### Table of surface energy and mean nearest-neighbour distance for films with (001) faces

The table below gives the surface energy and mean nearest-neighbour distance of 12 films with (001) faces, calculated with PET-OMat-S in UPET.

```
crystal       crystal structure    film  surface energy (J/m²)  mean nearest-neighbour distance (Å)
GaW4S8(001)               F-43m  14.7 Å                    0.4                               2.3399
ScAg2(001)               I4/mmm   4.5 Å                    1.1                               2.9565
AlCu(001)                  Pmmn   5.2 Å                    1.2                               2.5432
AlPt(001)                 P2_13   9.7 Å                    1.4                               2.5611
TiSiGe(001)                C2/c   4.4 Å                    1.4                               2.5157
Ta2ZnO6(001)           P4_2/mnm  18.3 Å                    1.6                               1.9407
HfPdSi(001)                Pnma  11.4 Å                    2.1                               2.5683
FeSi(001)                 P2_13  11.2 Å                    2.2                               2.2932
FeMoSi2(001)               P2_1   9.4 Å                    2.4                               2.3636
Co(001)                     fcc  14.0 Å                    2.6                               2.4682
Ta2NbC3(001)               Immm   9.4 Å                    2.9                               2.1845
Mo(001)                     bcc  12.6 Å                    3.2                               2.6584
```

Of the crystals in the table, Mo(001) has the highest surface energy, at 3.2 J/m², and GaW4S8(001) has the lowest surface energy, at 0.4 J/m². As far as this table shows, the surface energy gives no clear indication of the mean nearest-neighbour distance.